## Mean nearest-neighbour distance and density for a set of crystals of three elements

We calculate the mean nearest-neighbour distance and density of 15 crystals of three elements. We use PET-OMat-S and run the calculations in UPET. The table below shows the results. The formula fixes the mean atomic mass. The calculations do not produce it.

```
crystal      structure  mean nearest-neighbour distance (Å)  density (g/cm³)  mean atomic mass (u)
ZrCdBi2           R-3m                               3.2474            8.993                   155
PtWSi     half-Heusler                               2.5717           12.905                   136
Sc4CoIr7          C2/m                               2.6871           13.308                   132
Ir2Si2Ge        I4/mmm                               2.5198           10.488                   103
TaWN2            P-6m2                               2.2116           15.252                    98
InAlSb2           P3m1                               2.7453            4.806                    96
LaCeMg2        Heusler                               3.3851            4.555                    82
TiCo4W           F-43m                               2.4695           10.726                    78
LaTaO4          P2_1/c                               2.0395            7.616                    64
ZnNiCu2         P4/mmm                               2.5323            8.749                    63
MgZnSe2             Cm                               2.5138            4.065                    62
HfSnO4           P-4m2                               2.0492            8.576                    60
B6Sb5N            P3m1                               2.1163            5.728                    57
Na6CdSn2          C2/m                               3.0905            2.977                    54
Ti3NbO8           C2/m                               1.9900            4.533                    30
```

Crystals with a higher density mostly have a higher mean atomic mass as well. An exception is TaWN2 against ZrCdBi2: TaWN2 has the higher density of the two (15.252 g/cm³ against 8.993 g/cm³), yet its mean atomic mass of 98 u is lower than that of ZrCdBi2 (155 u). ZrCdBi2 has heavier atoms than TaWN2, but it is still less dense. The reason is space: 28.69 Å³ per atom for ZrCdBi2, 10.69 Å³ for TaWN2. With density as mass over volume per atom, the larger volume wins. The density of LaCeMg2 is 4.555 g/cm³. The density of Ti3NbO8 is 4.533 g/cm³, nearly the same. Yet the mean atomic mass is 82 u for LaCeMg2 and 30 u for Ti3NbO8.